Here we have 9 crystals that contain tantalum, and the table gives their elastic constant C13, minimum optical phonon frequency and density as we calculate them with PET-MAD-S 1.6 in UPET 0.3.1.

| crystal | structure | C13 (GPa) | min. optical phonon at Γ (cm⁻¹) | density (g/cm³) |
|---|---|---|---|---|
| TiTaAl6 | P-6m2 | 42.9 | 65 | 5.2 |
| Ta2Si3Ge | P4mm | 81.3 | 126 | 9.8 |
| Ti2Ta | P3m1 | 88.0 | 37 | 8.8 |
| TaNbVN3 | P-6 | 110.5 | 201 | 9.4 |
| Ta2AsP | P-6m2 | 123.8 | 142 | 11.8 |
| TaN | NiAs type | 124.0 | 127 | 15.2 |
| ZrTaN2 | P-6 | 125.4 | 148 | 10.3 |
| Ta4CN | P312 | 196.4 | 81 | 15.3 |
| Ta2W3CN4 | I4/mmm | 204.4 | -61 | 15.2 |

- If we scan the elastic constant C13 column, Ta2W3CN4 comes out on top and TiTaAl6 ends up at the bottom.
- When the density goes up, the elastic constant C13 mostly goes up with it.
- Take Ta2Si3Ge and Ti2Ta. The density of Ta2Si3Ge is higher, 9.8 g/cm³ against 8.8 g/cm³, but its elastic constant C13, 81.3 GPa, is lower than that of Ti2Ta, 88.0 GPa.
- For TaN we find a density of 15.2 g/cm³ and an elastic constant C13 of 124.0 GPa. For Ta4CN the density is about the same, 15.3 g/cm³, but the elastic constant C13 is clearly different, 196.4 GPa.

Check the signs in the phonon table. A negative entry means the frequency is imaginary, and with an imaginary frequency the structure cannot stay stable in this form.